# Computed band gaps of selected crystals that contain oxygen

This table gives the band gaps of 15 crystals that contain oxygen, as obtained from PBE calculations carried out in SIESTA 5.4.2. The geometries entering these calculations come from a prior relaxation with PBEsol. No calculation is needed for the mean atomic mass, which follows from the formula.

\begin{tabular}{lrrr}
\hline
crystal & structure & mean atomic mass (u) & band gap (eV) \\
\hline
Ba2LaAg3O6 & P4/mmm & 69.4 & 0.000 \\
BaSn2PbO6 & P4/mmm & 67.8 & 0.880 \\
CsRbOs4O12 & I-4m2 & 65.1 & 0.000 \\
KLaHf2O6 & I-42m & 63.1 & 4.074 \\
La2AlBiO6 & P4/mmm & 61.0 & 0.000 \\
Ba2TiTaO6 & Fm-3m & 59.9 & 0.000 \\
BaSrZrSnO6 & F-43m & 53.1 & 4.205 \\
ZrHf2SiO8 & Amm2 & 50.4 & 3.455 \\
SrLi2TaNbO7 & I4mm & 40.6 & 1.566 \\
AlInO3 & R3c & 38.0 & 2.486 \\
BaCaCr2O6 & P4/mmm & 37.7 & 0.000 \\
MgZn2O3 & P6\_3mc & 33.8 & 1.576 \\
MgGeO3 & C2/c & 29.0 & 2.618 \\
MnO2 & rutile & 29.0 & 0.000 \\
Li4Fe3CoO8 & R-3m & 23.9 & 0.000 \\
\hline
\end{tabular}

The mean atomic mass does not follow the band gap in any obvious way here.